## Crystals of space group P-3m1, calculated minimum optical phonon frequency and elastic constant C33

The table lists the minimum optical phonon frequency and elastic constant C33 of 13 crystals of space group P-3m1. All values were calculated with SevenNet-0 in SevenNet 0.13.0.

```
crystal	min. optical phonon at Γ (cm⁻¹)	C33 (GPa)
FeNi3Si2	113	311.6
LaScAl2O6	107	273.3
Hf2NbCN2	88	390.7
LaLuAl2O6	85	269.4
Cu3Pt2	75	238.2
Zr2VCN2	62	390.0
LaGa2BiO6	62	207.2
Zn6SeSO4	35	230.4
Sc3C2F	-89	192.4
Na2LiFeF6	-110	85.4
LaSc2AlO6	-188	220.3
Nb2GeO6	-211	232.3
Ba3V2CdO9	-249	164.7
```

The minimum optical phonon frequency is highest for FeNi3Si2 and lowest for Ba3V2CdO9. The two values are 113 cm⁻¹ and −249 cm⁻¹. In most cases, where the minimum optical phonon frequency is higher, the elastic constant C33 is higher. LaGa2BiO6 goes against this. Its minimum optical phonon frequency is higher than that of Nb2GeO6 (62 cm⁻¹ against −211 cm⁻¹). Yet its elastic constant C33 is lower (207.2 GPa against 232.3 GPa). A negative frequency in this table stands for an imaginary frequency. An imaginary frequency means that the structure is not stable in this form.